Computed ionisation energy and electron affinity for films with (11-20) faces

This table gives the ionisation energy and electron affinity of 6 films with (11-20) faces. All values were calculated with PBE+D3 using GPAW 26.7.0. The structures used here are those obtained from an earlier relaxation with PBEsol.

```json
[
  {"crystal": "Ga2CO(11-20)", "crystal structure": "P3m1", "film": "6.6 Å", "ionisation energy (eV)": 5.1, "electron affinity (eV)": 5.118},
  {"crystal": "AlP(11-20)", "crystal structure": "wurtzite", "film": "7.7 Å", "ionisation energy (eV)": 5.8, "electron affinity (eV)": 3.843},
  {"crystal": "Zn2TeS(11-20)", "crystal structure": "P3m1", "film": "8.1 Å", "ionisation energy (eV)": 5.5, "electron affinity (eV)": 3.444},
  {"crystal": "HgZnTe2(11-20)", "crystal structure": "P3m1", "film": "4.4 Å", "ionisation energy (eV)": 5.4, "electron affinity (eV)": 3.270},
  {"crystal": "Ca2SbCl(11-20)", "crystal structure": "P3m1", "film": "9.2 Å", "ionisation energy (eV)": 4.1, "electron affinity (eV)": 2.749},
  {"crystal": "Cd2SnTeSe2(11-20)", "crystal structure": "P-3m1", "film": "8.3 Å", "ionisation energy (eV)": 4.4, "electron affinity (eV)": 4.358}
]
```

In this set, the ionisation energy is highest for AlP(11-20) and lowest for Ca2SbCl(11-20). I could not identify a clear trend linking the electron affinities to the ionisation energies in this set.